Calculated electron affinity, band gap and ionisation energy for films that contain gallium

Here we compare 11 films that contain gallium. We calculate their electron affinity, band gap and ionisation energy with PW91, using SIESTA. All structures here are relaxed beforehand with PBEsol.

| crystal | crystal structure | film | electron affinity (eV) | band gap (eV) | ionisation energy (eV) |
|---|---|---|---|---|---|
| Sc3Ga2N5(100) | C2/m | 9.0 Å | 3.174 | 0.89 | 4.067 |
| GaCuSe2(110) | I-42d | 4.0 Å | 3.535 | 1.98 | 5.516 |
| AlGa2AsP2(11-20) | P3m1 | 3.9 Å | 3.570 | 1.90 | 5.471 |
| GaIn2SbAs2(11-20) | P3m1 | 8.6 Å | 3.807 | 0.90 | 4.707 |
| Ga2In2As3P(010) | Cm | 10.3 Å | 4.024 | 0.90 | 4.922 |
| AlGaS3(010) | C2/m | 7.2 Å | 4.122 | 1.09 | 5.211 |
| Ga2AsN(11-20) | P3m1 | 7.1 Å | 4.251 | 0.67 | 4.926 |
| GaInN2(010) | Cm | 6.7 Å | 4.452 | 1.00 | 5.455 |
| Al2GaIn2As5(010) | Cm | 6.2 Å | 4.688 | 0.41 | 5.094 |
| AlGa2P2N(100) | Imm2 | 5.4 Å | 4.699 | 0.17 | 4.871 |
| Ga2O3(100) | C2/m | 6.0 Å | 4.864 | 2.21 | 7.077 |

The band gap ranges from 0.17 eV for AlGa2P2N(100) to 2.21 eV for Ga2O3(100). The band gap and the ionisation energy mostly go up together in this table. The tendency fails for GaIn2SbAs2(11-20) against Al2GaIn2As5(010): the band gap of GaIn2SbAs2(11-20) is larger (0.90 eV versus 0.41 eV), and still its ionisation energy is lower (4.707 eV versus 5.094 eV). Splitting the table, we find a mean band gap of 0.68 eV among the 4 crystals that contain nitrogen and 1.34 eV among the remaining ones.